### Densities of states near the Fermi level across a set of crystals of four elements

Calculated with MS2 in VASP 6.6.1, the densities of states near the Fermi level of 8 crystals of four elements are collected in the table below. The crystal structures had been relaxed with PBE before these calculations. Mean atomic masses in the table follow directly from the formulas and are not results of the calculations.

```
crystal              DOS within 0.2 eV of the Fermi level (states/eV per atom)  mean atomic mass (u)
Li2ScNbRh4 (R-3m)                                                         0.52                  70.4
Sc2AlGaSb4 (P4/mmm)                                                       0.49                  84.2
LaYRu4P4 (C2/m)                                                           0.37                  75.6
Ba2TiNbO6 (P4/mmm)                                                        0.21                  51.1
Sr2TiNbO6 (P4/mmm)                                                        0.20                  41.2
Ca2TiNbO6 (P4/mmm)                                                        0.20                  31.7
NbPb2BiO6 (P4/mmm)                                                        0.19                  81.2
ZrAu2PbSe4 (Imm2)                                                         0.19                 126.0
```

For these crystals, knowing the density of states near the Fermi level says little about the mean atomic mass. Of the entries, 4 contain oxygen, and their mean density of states near the Fermi level is 0.20 states/eV per atom, compared with 0.39 states/eV per atom for the remaining crystals.